We calculated the change in volume per atom, density of states near the Fermi level and distance to the site's neighbours of 11 point defects in crystals that contain indium with PBEsol, using VASP, and list them in the following table.

```json
[
  {"crystal": "In2AsP", "crystal structure": "R-3m", "defect": "14.3% Si", "change in volume (%)": -0.288, "DOS within 0.4 eV of the Fermi level (states/eV per atom)": 0.460, "mean distance to neighbours (Å)": 2.8191},
  {"crystal": "ZrTiInC", "crystal structure": "P-6m2", "defect": "12.5% V", "change in volume (%)": -0.757, "DOS within 0.4 eV of the Fermi level (states/eV per atom)": 0.375, "mean distance to neighbours (Å)": 2.0650},
  {"crystal": "Al3In", "crystal structure": "I4/mmm", "defect": "Sn-doped, cell of 32 atoms", "change in volume (%)": 2.004, "DOS within 0.4 eV of the Fermi level (states/eV per atom)": 0.441, "mean distance to neighbours (Å)": 3.0722},
  {"crystal": "InSb", "crystal structure": "I-4m2", "defect": "6.25% Hg, −1% biaxial strain in the (001) plane", "change in volume (%)": 0.320, "DOS within 0.4 eV of the Fermi level (states/eV per atom)": 0.426, "mean distance to neighbours (Å)": 3.0201},
  {"crystal": "InPd5P", "crystal structure": "P4/mmm", "defect": "Se-doped, cell of 28 atoms", "change in volume (%)": 1.488, "DOS within 0.4 eV of the Fermi level (states/eV per atom)": 0.259, "mean distance to neighbours (Å)": 2.4827},
  {"crystal": "In2SbN", "crystal structure": "P-4m2", "defect": "As-doped, cell of 32 atoms", "change in volume (%)": 3.598, "DOS within 0.4 eV of the Fermi level (states/eV per atom)": 0.403, "mean distance to neighbours (Å)": 2.7028},
  {"crystal": "GaInTe2", "crystal structure": "Pm", "defect": "16.7% Cd", "change in volume (%)": -0.685, "DOS within 0.4 eV of the Fermi level (states/eV per atom)": 0.394, "mean distance to neighbours (Å)": 2.9890},
  {"crystal": "CaIn2", "crystal structure": "P6_3/mmc", "defect": "4.17% Ag", "change in volume (%)": -0.507, "DOS within 0.4 eV of the Fermi level (states/eV per atom)": 0.237, "mean distance to neighbours (Å)": 3.1488},
  {"crystal": "AlIn2P3", "crystal structure": "P-3m1", "defect": "Ga-doped, cell of 24 atoms", "change in volume (%)": 0.241, "DOS within 0.4 eV of the Fermi level (states/eV per atom)": 0.416, "mean distance to neighbours (Å)": 2.5751},
  {"crystal": "InBP2", "crystal structure": "R3m", "defect": "Ti-doped, cell of 28 atoms", "change in volume (%)": -6.554, "DOS within 0.4 eV of the Fermi level (states/eV per atom)": 0.247, "mean distance to neighbours (Å)": 2.3395},
  {"crystal": "InSnO4", "crystal structure": "I-4m2", "defect": "Ga-doped, cell of 30 atoms", "change in volume (%)": -1.695, "DOS within 0.4 eV of the Fermi level (states/eV per atom)": 1.091, "mean distance to neighbours (Å)": 1.9772}
]
```

The density of states near the Fermi level is highest for Ga-doped InSnO4, at 1.091 states/eV per atom, and lowest for CaIn2 with 4.17% Ag, at 0.237 states/eV per atom. The values of density of states near the Fermi level scatter without a clear dependence on change in volume per atom.